### Computed maximum zone-centre phonon frequency without LO shift and elastic constant C44 of crystals of space group P6_3/mmc

The values of maximum zone-centre phonon frequency without LO shift and elastic constant C44 below were calculated, not measured. They cover 10 crystals of space group P6_3/mmc and were obtained with PET-MAD-S 1.6 in UPET 0.3.1.

```
crystal   max. phonon at Γ, no LO shift (cm⁻¹)  C44 (GPa)
K2AgAs                                   149.5       12.7
CdSiPb                                   170.3        1.6
Sn                                       182.8       16.6
NaCuAs                                   269.7       13.2
LiCdCu2                                  415.9       20.7
Li9Ge4                                   422.0       21.4
Zr2RuB                                   562.2       70.6
Ti3AlB2                                  597.3       92.7
Nb3Al3C5                                 870.9      160.5
Ta3Al3C5                                 885.5      175.8
```

The highest maximum zone-centre phonon frequency without LO shift belongs to Ta3Al3C5. The lowest belongs to K2AgAs. Where the elastic constant C44 is higher, the maximum zone-centre phonon frequency without LO shift is usually higher too. The tendency does not hold for K2AgAs and CdSiPb. K2AgAs has a higher elastic constant C44 (12.7 GPa vs. 1.6 GPa). Its maximum zone-centre phonon frequency without LO shift is nonetheless lower (149.5 cm⁻¹ vs. 170.3 cm⁻¹). For the 3 crystals that contain aluminium, the mean maximum zone-centre phonon frequency without LO shift is 784.6 cm⁻¹. For the rest it is 310.3 cm⁻¹.